Table of minimum optical phonon frequency and volume per atom for crystals that contain cobalt

For this part of the report, 13 crystals that contain cobalt were calculated with SevenNet-l3i5 in SevenNet, and their minimum optical phonon frequency and volume per atom are given in the table. No calculation was needed for the mean atomic mass, as it was obtained from the formula of each crystal.

\begin{tabular}{lrrrr}
\hline
crystal & structure & mean atomic mass (u) & min. optical phonon at Γ (cm⁻¹) & volume per atom (Å³) \\
\hline
Co6HgSn & R-3m & 84.1 & 43.2 & 13.096 \\
FeCoTe2 & Imm2 & 92.5 & -51.1 & 17.390 \\
La2FeCoO6 & P4/mmm & 48.9 & -25.2 & 11.899 \\
CoNiPt2Si4 & Pm & 77.5 & 69.0 & 13.595 \\
Al4CoNi2Cu & Pmmm & 43.5 & 85.1 & 12.229 \\
Mg2Co & P6\_222 & 35.8 & -103.6 & 17.057 \\
Mn3Co4Ni & Amm2 & 57.4 & 126.9 & 10.543 \\
Co3Ni2Si10 & Immm & 38.3 & 77.0 & 12.947 \\
CoNi2Pd3Si3 & I-4m2 & 64.4 & -46.3 & 14.376 \\
CoNi2W & F-43m & 90.0 & 129.8 & 12.036 \\
CoAg2Ru & Heusler & 93.9 & 55.2 & 15.424 \\
FeCoNiSi6 & Imm2 & 38.0 & 109.7 & 12.838 \\
Co3IrSi8 & Cmmm & 49.5 & 36.4 & 13.415 \\
\hline
\end{tabular}

Crystals with a larger volume per atom tended to have a lower minimum optical phonon frequency. An exception to this was CoNiPt2Si4: its volume per atom (13.595 Å³) was larger than that of La2FeCoO6 (11.899 Å³), but its minimum optical phonon frequency (69.0 cm⁻¹) was higher than that of La2FeCoO6 (-25.2 cm⁻¹).

CoAg2Ru and Co3IrSi8 likewise went against the tendency. In our results CoAg2Ru showed the larger volume per atom (15.424 Å³ versus 13.415 Å³) together with a higher minimum optical phonon frequency (55.2 cm⁻¹ versus 36.4 cm⁻¹). The mean minimum optical phonon frequency was 78.7 cm⁻¹ for the 7 crystals that contain nickel and -7.5 cm⁻¹ for the remaining ones. A negative entry in the phonon table marked an imaginary frequency. We took this to mean that the structure was not stable as it was set up.